Below are 11 crystals with the zinc-blende structure. Their lattice parameter a and density were calculated with r2SCAN+SOC. The program was VASP. The column with the mean atomic mass needs no calculation. The formula determines it.

| crystal | a (Å) | density (g/cm³) | mean atomic mass (u) |
|---|---|---|---|
| PbS | 6.5943 | 5.54 | 120 |
| HgTe | 6.5667 | 7.70 | 164 |
| CdTe | 6.5597 | 5.65 | 120 |
| GePb | 6.3645 | 7.21 | 140 |
| HgSe | 6.1794 | 7.87 | 140 |
| ZnTe | 6.1159 | 5.60 | 96 |
| BeTe | 5.6639 | 4.99 | 68 |
| GaP | 5.4522 | 4.13 | 50 |
| WC | 4.6895 | 12.61 | 98 |
| MoC | 4.6730 | 7.03 | 54 |
| BP | 4.5321 | 2.98 | 21 |

As a rule, a higher mean atomic mass goes with a larger lattice parameter a in this table. Compare GePb with PbS. GePb has a mean atomic mass of 140 u, PbS one of 120 u. Still, GePb has a smaller lattice parameter a, with 6.3645 Å against 6.5943 Å. The series ZnTe 6.1159 Å, CdTe 6.5597 Å, HgTe 6.5667 Å replaces one element by the next one down the group. Each step raises the lattice parameter a.